Let's start with the table. It holds the mean nearest-neighbour distance and surface energy of 14 films that contain iridium, all computed with SevenNet-l3i5 in SevenNet 0.13.0.

```json
[
  {"crystal": "NiIrSi4(11-20)", "crystal structure": "R-3m", "film": "7.8 Å", "mean nearest-neighbour distance (Å)": 2.36, "surface energy (J/m²)": 1.16},
  {"crystal": "Al4CoIr2(0001)", "crystal structure": "R-3m", "film": "6.6 Å", "mean nearest-neighbour distance (Å)": 2.48, "surface energy (J/m²)": 1.25},
  {"crystal": "CoIrSi2(010)", "crystal structure": "Pmc2_1", "film": "12.4 Å", "mean nearest-neighbour distance (Å)": 2.30, "surface energy (J/m²)": 2.25},
  {"crystal": "CoIrSi4(11-20)", "crystal structure": "R-3m", "film": "7.7 Å", "mean nearest-neighbour distance (Å)": 2.33, "surface energy (J/m²)": 1.32},
  {"crystal": "PtIrSi2(010)", "crystal structure": "P2_1/m", "film": "5.3 Å", "mean nearest-neighbour distance (Å)": 2.37, "surface energy (J/m²)": 1.55},
  {"crystal": "TiIrO4(010)", "crystal structure": "Cmmm", "film": "12.9 Å", "mean nearest-neighbour distance (Å)": 1.94, "surface energy (J/m²)": 0.67},
  {"crystal": "Co4Ir(100)", "crystal structure": "C2/m", "film": "7.3 Å", "mean nearest-neighbour distance (Å)": 2.42, "surface energy (J/m²)": 2.50},
  {"crystal": "Mn3Ir(10-10)", "crystal structure": "P6_3/mmc", "film": "4.5 Å", "mean nearest-neighbour distance (Å)": 2.49, "surface energy (J/m²)": 2.16},
  {"crystal": "RhIr3(100)", "crystal structure": "I4/mmm", "film": "3.8 Å", "mean nearest-neighbour distance (Å)": 2.50, "surface energy (J/m²)": 1.43},
  {"crystal": "Mn2CoIrGe2(11-20)", "crystal structure": "P-6m2", "film": "8.3 Å", "mean nearest-neighbour distance (Å)": 2.45, "surface energy (J/m²)": 1.47},
  {"crystal": "CoIr(11-20)", "crystal structure": "R-3m", "film": "8.0 Å", "mean nearest-neighbour distance (Å)": 2.45, "surface energy (J/m²)": 3.21},
  {"crystal": "Lu4Zn2CuIr(10-10)", "crystal structure": "R-3m", "film": "4.1 Å", "mean nearest-neighbour distance (Å)": 2.79, "surface energy (J/m²)": 0.94},
  {"crystal": "CoIrSiGe(001)", "crystal structure": "P2_1", "film": "9.6 Å", "mean nearest-neighbour distance (Å)": 2.31, "surface energy (J/m²)": 1.33},
  {"crystal": "Ni2Ir3(100)", "crystal structure": "C2/m", "film": "11.3 Å", "mean nearest-neighbour distance (Å)": 2.56, "surface energy (J/m²)": 2.55}
]
```

- If you look for a relation between the mean nearest-neighbour distance and the surface energy here, you won't find a clear one.
- Co4Ir(100) (2.42 Å) and Mn2CoIrGe2(11-20) (2.45 Å) are close in mean nearest-neighbour distance. In surface energy they are clearly apart, at 2.50 J/m² and 1.47 J/m².
- The mean nearest-neighbour distance spans from 1.94 Å for TiIrO4(010) up to 2.79 Å for Lu4Zn2CuIr(10-10).